# Maximum atomic spin moment and gap between filled and empty levels of point defects in crystals that contain chromium

For 6 point defects in crystals that contain chromium I calculated the maximum atomic spin moment and gap between filled and empty levels with HSE06, using VASP, and collected the results below. All structures come from an earlier relaxation with PBE.

| crystal | crystal structure | defect | max. spin moment of an atom (μB) | gap between filled and empty levels (eV) |
|---|---|---|---|---|
| Cs2CrAgCl6 | P-3m1 | Cl vacancy, cell of 29 atoms | 3.7 | 2.39 |
| CrBiO3 | R32 | O vacancy (6-fold site), cell of 29 atoms | 3.7 | 1.59 |
| CrGeTe3 | – | 25% V, sheet | 3.4 | 1.01 |
| CrCuS2 | R3m | Br-doped, cell of 28 atoms | 3.3 | 0.00 |
| LiCrO2 | C2/m | O vacancy, cell of 31 atoms | 3.2 | 2.75 |
| Cr4AlCuS8 | F-43m | C interstitial, cell of 29 atoms | 3.1 | 1.18 |

Maximum atomic spin moment and gap between filled and empty levels show no clear connection in this set of crystals. The O vacancy in LiCrO2 has the largest gap between filled and empty levels in the table at 2.75 eV, and Br-doped CrCuS2 the smallest at 0.00 eV.